**Crystals of two elements: density and mean nearest-neighbour distance**

What follows are the calculated density and mean nearest-neighbour distance of 14 crystals of two elements. The method was PET-OMat-S, and the program was UPET 0.3.1.

| crystal | density (g/cm³) | mean nearest-neighbour distance (Å) |
|---|---|---|
| RbCl (rock salt) | 2.67 | 3.35 |
| GeO2 (P6_422) | 3.45 | 1.75 |
| NaI (CsCl type) | 3.71 | 3.52 |
| SiGe (C2/c) | 3.81 | 2.40 |
| HfS2 (Fd-3m) | 5.78 | 2.55 |
| Ga2O3 (Ia-3) | 5.97 | 1.97 |
| Sn3C (P3m1) | 6.33 | 2.39 |
| NiO (NiAs type) | 6.54 | 2.12 |
| TiMn2 (P6_3/mmc) | 6.93 | 2.47 |
| FeTe (rock salt) | 7.57 | 2.72 |
| NiRu2 (P-3m1) | 11.10 | 2.62 |
| FeW (CsCl type) | 14.60 | 2.61 |
| AgAu2 (Immm) | 15.53 | 2.92 |
| W4N3 (I4/mmm) | 16.48 | 2.14 |

NaI has the largest mean nearest-neighbour distance in the table. The smallest belongs to GeO2. Knowing the density of a crystal here says little about its mean nearest-neighbour distance.